# Calculated ionisation energy and mean nearest-neighbour distance of films with (010) faces that contain oxygen

For this exercise we took 9 films with (010) faces that contain oxygen and calculated their ionisation energy and mean nearest-neighbour distance with PBE, using the unnamed plane-wave code. The results are in the table.

```
crystal,crystal structure,film,ionisation energy (eV),mean nearest-neighbour distance (Å)
TiO2(010),Pbca,4.6 Å,8.1,1.83
YTaO4(010),P2/c,5.5 Å,7.6,1.95
Zr3HfO8(010),Immm,10.4 Å,6.9,2.03
ScAl2InO6(010),P2_1/c,7.7 Å,5.9,1.82
Mg3Zn2O5(010),Immm,8.6 Å,5.2,2.12
LiLa2RuO6(010),P2_1/c,11.6 Å,5.0,2.03
Li2VO3(010),Cc,8.5 Å,4.6,1.83
NaCuO2(010),C2/m,8.3 Å,4.1,1.88
Li2PdO2(010),Immm,3.8 Å,3.8,1.94
```

Looking down the ionisation energy column, we found the largest value for TiO2(010) (8.1 eV) and the smallest for Li2PdO2(010) (3.8 eV). We looked for a trend between the ionisation energy and the mean nearest-neighbour distance and did not find one in this table. Averaged over the 3 crystals that contain lithium, the ionisation energy was 4.5 eV. Averaged over the others, it was 6.3 eV.